This table lists the density, lattice parameter c and density of states near the Fermi level of 9 crystals of space group I-4m2 that contain silver, calculated with PBE in VASP. The mean atomic mass column comes straight from the chemical formula, not from the calculations.

| crystal | density (g/cm³) | c (Å) | mean atomic mass (u) | DOS within 0.2 eV of the Fermi level (states/eV per atom) |
|---|---|---|---|---|
| TiAl2Ag | 5.264 | 8.57 | 52.4 | 0.789 |
| TiAg2PbO4 | 7.732 | 11.44 | 66.9 | 0.242 |
| TiCu2Ag | 8.028 | 7.37 | 70.7 | 0.854 |
| TiAlAgRu | 7.662 | 8.63 | 70.9 | 0.694 |
| TiGa2Ag | 7.321 | 8.77 | 73.8 | 0.744 |
| NbAlAgRu | 8.517 | 8.73 | 82.2 | 1.026 |
| TiAgRu2 | 9.901 | 7.94 | 89.5 | 1.119 |
| SmGa3Ag | 7.492 | 11.01 | 93.5 | 1.807 |
| TaAlAgRu | 10.800 | 8.70 | 104.2 | 0.975 |

The mean atomic mass and the density of states near the Fermi level mostly move together, so a higher mean atomic mass usually means a higher density of states near the Fermi level. Compare TiAlAgRu with TiAl2Ag. Although the mean atomic mass of TiAlAgRu is higher (70.9 u against 52.4 u), its density of states near the Fermi level is lower, at 0.694 states/eV per atom against 0.789 states/eV per atom. The mean density of states near the Fermi level is 0.740 states/eV per atom across the 6 crystals that contain titanium, compared with 1.269 states/eV per atom across the others. The highest density of states near the Fermi level in the table belongs to SmGa3Ag, at 1.807 states/eV per atom, and the lowest density of states near the Fermi level belongs to TiAg2PbO4, at 0.242 states/eV per atom. Keep in mind that these results say nothing about whether each crystal can be made. Some are known only from calculations.